The table lists the maximum zone-centre phonon frequency without LO shift, mean nearest-neighbour distance and effective electron mass of 6 crystals of space group I4/mmm, calculated with PBEsol in Quantum ESPRESSO.

| crystal | max. phonon at Γ, no LO shift (cm⁻¹) | mean nearest-neighbour distance (Å) | electron mass (mₑ) |
|---|---|---|---|
| Ag3BrCl2 | 181.7 | 2.70 | 0.23 |
| SrCu2Se2 | 188.8 | 2.62 | 0.11 |
| Sr4As2O | 353.9 | 2.71 | 0.24 |
| Li3Cl2F | 520.8 | 2.11 | 0.55 |
| ZrPb2O4 | 545.0 | 2.15 | 0.38 |
| K2MgH4 | 1206.6 | 2.21 | 0.45 |

Across the table, the effective electron mass tends to be smaller in crystals whose mean nearest-neighbour distance is larger. Sr4As2O departs from this pattern relative to SrCu2Se2. Its mean nearest-neighbour distance is larger, 2.71 Å against 2.62 Å, while its effective electron mass is larger, 0.24 mₑ against 0.11 mₑ.